Computed band gaps for crystals of space group C2/m that contain sulfur

Calculations with PBE0@PBE in GPAW supply the band gaps of 6 crystals of space group C2/m that contain sulfur, which the following table sets side by side. Before these calculations, r2SCAN+D3(BJ) relaxes the crystal structures. The formula alone fixes the mean atomic mass, so this column is not a computed result. Whether every one of these crystals can be made is a question such calculations leave open. Some exist only on paper.

| crystal | mean atomic mass (u) | band gap (eV) |
|---|---|---|
| Hg3Bi2S2Cl8 | 91 | 4.7 |
| Cd3Bi2S2Cl8 | 74 | 4.4 |
| Zn3Bi2S2Cl8 | 64 | 4.4 |
| SnSeS | 77 | 2.3 |
| Zr2PtSnS8 | 63 | 2.1 |
| ZrSn3S8 | 59 | 2.1 |

The mean band gap reaches 4.5 eV in the 3 crystals that contain chlorine and 2.2 eV in the remaining crystals. Where the band gap is larger, the mean atomic mass tends to be higher too. The trend does not hold for Zn3Bi2S2Cl8 and SnSeS. The band gap of Zn3Bi2S2Cl8 (4.4 eV) exceeds that of SnSeS (2.3 eV), while the mean atomic mass of Zn3Bi2S2Cl8 (64 u) is lower than the 77 u of SnSeS.